### Fermi velocity, elastic constant C13 and elastic constant C33 for a set of crystals that contain aluminium

The table lists 7 crystals that contain aluminium. For each one it gives the Fermi velocity, elastic constant C13 and elastic constant C33. All values were calculated with PBEsol in Quantum ESPRESSO.

```json
[
  {"crystal": "AlAg", "structure": "WC type", "mean Fermi velocity (×10⁵ m/s)": 9.9, "C13 (GPa)": 77.8, "C33 (GPa)": 198},
  {"crystal": "Al2SbP", "structure": "R-3m", "mean Fermi velocity (×10⁵ m/s)": 8.8, "C13 (GPa)": 58.8, "C33 (GPa)": 134},
  {"crystal": "Al3Rh", "structure": "P-6m2", "mean Fermi velocity (×10⁵ m/s)": 5.3, "C13 (GPa)": 68.4, "C33 (GPa)": 237},
  {"crystal": "TiAl", "structure": "P4/mmm", "mean Fermi velocity (×10⁵ m/s)": 3.7, "C13 (GPa)": 91.1, "C33 (GPa)": 179},
  {"crystal": "AlCuIr2", "structure": "P4/mmm", "mean Fermi velocity (×10⁵ m/s)": 3.1, "C13 (GPa)": 212.4, "C33 (GPa)": 353},
  {"crystal": "NbAl3", "structure": "I4/mmm", "mean Fermi velocity (×10⁵ m/s)": 2.9, "C13 (GPa)": 50.2, "C33 (GPa)": 285},
  {"crystal": "AlCuRh2", "structure": "P4/mmm", "mean Fermi velocity (×10⁵ m/s)": 2.7, "C13 (GPa)": 181.5, "C33 (GPa)": 293}
]
```

AlAg has the highest Fermi velocity in the table, at 9.9 ×10⁵ m/s. AlCuRh2 has the lowest, at 2.7 ×10⁵ m/s. Sort the crystals by elastic constant C33, and the Fermi velocity mostly falls as you go. Not every crystal fits. AlAg has a higher elastic constant C33 than Al2SbP, 198 GPa against 134 GPa. Yet its Fermi velocity is higher, 9.9 ×10⁵ m/s against 8.8 ×10⁵ m/s.